For 13 crystals that contain lead, we calculated the minimum direct gaps. The calculations used HSE06 and were carried out in VASP 6.6.1. These calculations start from structures relaxed with rev-vdW-DF2. The mean atomic mass comes from the formula alone, not from the calculations.

| crystal | structure | minimum direct gap (eV) | mean atomic mass (u) |
|---|---|---|---|
| SnPbBr4 | R-3m | 3.02 | 108 |
| PbSe | Cmcm | 1.29 | 143 |
| PbS | P6_3mc | 0.80 | 120 |
| Pb8SeS7 | Fmm2 | 1.60 | 123 |
| PbTe | rock salt | 1.18 | 167 |
| PbBi2Se4 | R-3m | 0.79 | 134 |
| Pb4Se3S | Pmm2 | 0.78 | 137 |
| InPb2PO6 | Pmm2 | 2.45 | 66 |
| Sc2Pb2Se5 | P-3m1 | 1.52 | 100 |
| MgPbSeS | P-6m2 | 2.31 | 86 |
| Pb2SO | P-4m2 | 1.14 | 116 |
| GePbO2 | P4/nmm | 2.42 | 78 |
| Pb2Bi2Se5 | P-3m1 | 0.85 | 136 |

The minimum direct gap and the mean atomic mass mostly pull in opposite directions. A larger minimum direct gap usually comes with a lower mean atomic mass. PbSe and PbS go against this tendency. PbSe has the larger minimum direct gap, 1.29 eV against 0.80 eV. Yet its mean atomic mass is higher, 143 u against 120 u. Of all the crystals here, SnPbBr4 has the largest minimum direct gap, at 3.02 eV. Pb4Se3S has the smallest, at 0.78 eV.